# Volume per atom, formation energy and density in a set of crystals that contain nickel

The values in the following table are volume per atom, formation energy and density for 8 crystals that contain nickel, all computed with r2SCAN+rVV10 in the unnamed code.

| crystal | structure | volume per atom (Å³) | formation energy (eV/atom) | density (g/cm³) |
|---|---|---|---|---|
| NiPd5C2 | C2 | 12.45 | 0.16 | 10.25 |
| HfNi5 | F-43m | 11.89 | −0.31 | 10.98 |
| ZrNiSi4 | R-3m | 15.53 | −0.42 | 4.67 |
| SrNiGe3 | I4mm | 18.76 | −0.49 | 6.45 |
| Al3NiCuPt | Amm2 | 13.24 | −0.51 | 8.33 |
| NiCuO2 | I4_122 | 10.08 | −0.92 | 6.35 |
| K2NiCl4 | P4/mmm | 27.48 | −1.67 | 2.41 |
| SrNiO2 | Cmcm | 13.63 | −2.13 | 5.43 |

Of all entries, HfNi5 shows the highest density (10.98 g/cm³) and K2NiCl4 the lowest (2.41 g/cm³). In most pairs of crystals, the one with the higher density also has the higher formation energy. For Al3NiCuPt and ZrNiSi4 the order is different: Al3NiCuPt has the higher density (8.33 g/cm³ versus 4.67 g/cm³), while its formation energy (−0.51 eV/atom) is lower than that of ZrNiSi4 (−0.42 eV/atom).